Table of density of states near the Fermi level and volume per atom for crystals of space group I-4m2

For 9 crystals of space group I-4m2 I have put together the density of states near the Fermi level and volume per atom below. None of these numbers are measured. They come from PBE calculations run in VASP. I should add that the mean atomic mass was not calculated in the runs. You get it from the formula alone.

```
crystal    DOS within 0.2 eV of the Fermi level (states/eV per atom)  volume per atom (Å³)  mean atomic mass (u)
MnFePd2                                                          0.7                14.471                 80.91
CaFeCoAs2                                                        0.5                16.859                 60.94
CoPdB2                                                           0.3                 9.178                 46.74
CoPtB2                                                           0.3                 9.401                 68.91
Si5Ge4C                                                          0.1                19.183                 44.30
Hf2NbMoN4                                                        0.5                11.145                 75.23
TaAl2Ni                                                          0.8                14.817                 73.40
Si3SnC2                                                          0.3                15.569                 37.83
SmGa3Cu                                                          1.8                19.152                 84.61
```

There is a tendency for a higher mean atomic mass to go with a higher density of states near the Fermi level. It is a tendency, not a strict rule. Compare MnFePd2 with TaAl2Ni: the mean atomic mass is 80.91 u for MnFePd2 and 73.40 u for TaAl2Ni, so MnFePd2 has the higher mean atomic mass. Even so, its density of states near the Fermi level of 0.7 states/eV per atom is lower than the 0.8 states/eV per atom of TaAl2Ni. The density of states near the Fermi level ranges from 0.1 states/eV per atom for Si5Ge4C up to 1.8 states/eV per atom for SmGa3Cu. PBE usually gives volumes slightly larger than measured ones, and so densities slightly too low.